Films that contain selenium: surface energy and band gap

In VASP, with LDA, the surface energy and band gap were calculated for 12 films that contain selenium, and the table reports the results.

| crystal | crystal structure | film | surface energy (J/m²) | band gap (eV) |
|---|---|---|---|---|
| CuSe2(001) | Pa-3 | 9.0 Å | 0.385 | 0.000 |
| PdPtSe2S2(001) | P2_1/c | 11.3 Å | 0.755 | 0.000 |
| NaNbSeS(11-20) | P-6m2 | 3.4 Å | 1.119 | 0.000 |
| TaPbSe2(11-20) | P-6m2 | 5.1 Å | 1.068 | 0.000 |
| AgAuSeS(11-20) | R3m | 6.0 Å | 0.233 | 0.000 |
| GaTlSe2(100) | I4/mcm | 15.6 Å | 0.276 | 0.404 |
| Pt2TeSeS2(010) | Cm | 3.8 Å | 0.805 | 0.441 |
| Li2Bi2Se3S(100) | Imm2 | 8.4 Å | 0.418 | 0.657 |
| Ag2Se(100) | Cmcm | 6.8 Å | 0.497 | 0.998 |
| GeSe2(010) | Fdd2 | 21.3 Å | 0.355 | 1.369 |
| Zn3SeS2(100) | Imm2 | 3.8 Å | 0.502 | 2.650 |
| Mg4Se3S(11-20) | R3m | 10.3 Å | 0.602 | 2.732 |

In this table, the band gap and the surface energy show no clear relation.